Change in volume per atom, maximum atomic spin moment and maximum gap near the Fermi level across point defects in crystals that contain silver

Using VASP with PBE, we computed the change in volume per atom, maximum atomic spin moment and maximum gap near the Fermi level of 16 point defects in crystals that contain silver. The table summarizes the results.

| crystal | crystal structure | defect | change in volume (%) | max. spin moment of an atom (μB) | max. gap near the Fermi level (eV) |
|---|---|---|---|---|---|
| CsKScAgCl6 | F-43m | Mg-doped, cell of 40 atoms | −1.589 | 0.25 | 3.239 |
| LaAgO2 | R-3m | Ce-doped, cell of 28 atoms | −0.672 | 0.80 | 2.867 |
| Na3Ag2Cl5 | R-3m | O-doped, cell of 30 atoms | −2.693 | 0.65 | 2.334 |
| Na4AgCl5 | Immm | Se-doped, cell of 30 atoms | 0.506 | 0.22 | 2.153 |
| YAgO2 | P6_3/mmc | Cd-doped, +1.2% biaxial strain in the (0001) plane, cell of 32 atoms | 0.947 | 0.16 | 1.799 |
| AlAgS2 | I-42d | Cd-doped, cell of 32 atoms | 1.886 | 0.05 | 1.708 |
| Cs2AgBiCl6 | Fm-3m | Ti-doped, cell of 40 atoms | −2.647 | 0.88 | 1.616 |
| AlAgO2 | R-3m | Mg-doped, cell of 28 atoms | 1.027 | 0.08 | 1.578 |
| La3AgSiS7 | P6_3 | 7.14% P | 0.544 | 0.26 | 1.520 |
| Al2CuAgO4 | P-6m2 | N-doped, cell of 32 atoms | 0.409 | 0.23 | 1.189 |
| NaAgN2O4 | Cm | 12.5% C | 1.724 | 0.26 | 0.885 |
| Na2CuAgO4 | P-1 | N-doped, cell of 24 atoms | 0.548 | 0.56 | 0.599 |
| CrAgSe2 | R3m | Cl-doped, cell of 28 atoms | 1.262 | 3.09 | 0.399 |
| Na2AgSb | Cmcm | 12.5% Ge | −1.312 | 0.19 | 0.384 |
| CuAgS | Cmcm | Mn-doped, +1.5% biaxial strain in the (001) plane, cell of 24 atoms | 2.323 | 3.66 | 0.295 |
| K2AgBi | Cmcm | 12.5% Ge | −1.121 | 0.22 | 0.235 |

Here the maximum gap near the Fermi level does not follow the maximum atomic spin moment in any obvious way.